# Calculated values of maximum zone-centre phonon frequency without LO shift, minimum optical phonon frequency and volume per atom for crystals of space group P4/nmm

The table reports maximum zone-centre phonon frequency without LO shift, minimum optical phonon frequency and volume per atom for 11 crystals of space group P4/nmm. These values were not measured but calculated, with PET-MAD-S 1.6+D3(BJ) in UPET.

```
crystal  max. phonon at Γ, no LO shift (cm⁻¹)  min. optical phonon at Γ (cm⁻¹)  volume per atom (Å³)
SrPbF4                                 449.57                            -36.4                 15.99
PbO                                    418.47                             85.4                 20.75
BaPbF4                                 426.36                             30.1                 17.32
BaBiS2F                                376.59                            -98.5                 24.45
NaAuSe                                 216.59                            -64.0                 22.95
KAgTe                                  139.77                             34.0                 29.32
BaAuTeF                                218.08                            -31.1                 23.79
SrPbCl4                                263.38                            -58.2                 27.21
ZnSe                                   248.82                             87.6                 22.12
CaGeF4                                 531.46                           -134.0                 13.08
BaO                                    304.46                            109.5                 19.82
```

An inverse relation between maximum zone-centre phonon frequency without LO shift and volume per atom is seen: the crystals with a higher maximum zone-centre phonon frequency without LO shift mostly show a smaller volume per atom. An exception to this tendency is provided by BaBiS2F and ZnSe: BaBiS2F has the higher maximum zone-centre phonon frequency without LO shift of the two (376.59 cm⁻¹ against 248.82 cm⁻¹), yet its volume per atom (24.45 Å³) is larger than that of ZnSe (22.12 Å³). The largest volume per atom in the table is found for KAgTe (29.32 Å³), and the smallest volume per atom for CaGeF4 (13.08 Å³). By convention, imaginary phonon frequencies are reported here with a negative sign. Any such value means that the structure is not stable in this form.